We look at 13 point defects in crystals that contain gallium in this table. The columns hold the change in volume per atom and distance to the site's neighbours. Every value was calculated with UPET using PET-MAD-S 1.6+D3(BJ).

| crystal | crystal structure | defect | change in volume (%) | mean distance to neighbours (Å) |
|---|---|---|---|---|
| Y3Al2GaIn2N8 | Cm | Ti-doped, cell of 32 atoms | −2.87 | 2.1635 |
| Ga2TeSe | R3m | As-doped, −1% biaxial strain in the (0001) plane, cell of 28 atoms | −1.21 | 2.4007 |
| GaIn3Se2S2 | P3m1 | As-doped, cell of 32 atoms | 0.05 | 2.5674 |
| Ga3AlN4 | Cm | 8.33% Zn | 0.42 | 1.9880 |
| Ga4As3P | P-43m | Si-doped, cell of 32 atoms | 0.48 | 2.3684 |
| GaIn3N4 | P-43m | Zn-doped, cell of 32 atoms | 0.56 | 2.0481 |
| GaTlTeSe | R3m | Br-doped, cell of 28 atoms | 0.60 | 2.7031 |
| Ga7InAs8 | Cm | Se-doped, cell of 32 atoms | 0.75 | 2.5979 |
| Ga3InAs4 | P-43m | Pb-doped, cell of 32 atoms | 1.04 | 2.6570 |
| ZnGa2O4 | spinel | Cd-doped, cell of 56 atoms | 1.31 | 2.1069 |
| GaIn2As3 | I-4m2 | 25% Sn | 1.44 | 2.6233 |
| Li2AlGaO4 | C222_1 | Zn-doped, cell of 32 atoms | 1.55 | 1.9939 |
| Ga3InSe2S2 | P3m1 | 12.5% Sb | 2.84 | 2.5751 |

Look at the change in volume per atom and distance to the site's neighbours columns side by side. No clear trend appears in this set. Now group the crystals. Take the 3 that contain nitrogen. Their change in volume per atom averages −0.63 %. For the rest, the average is 0.89 %.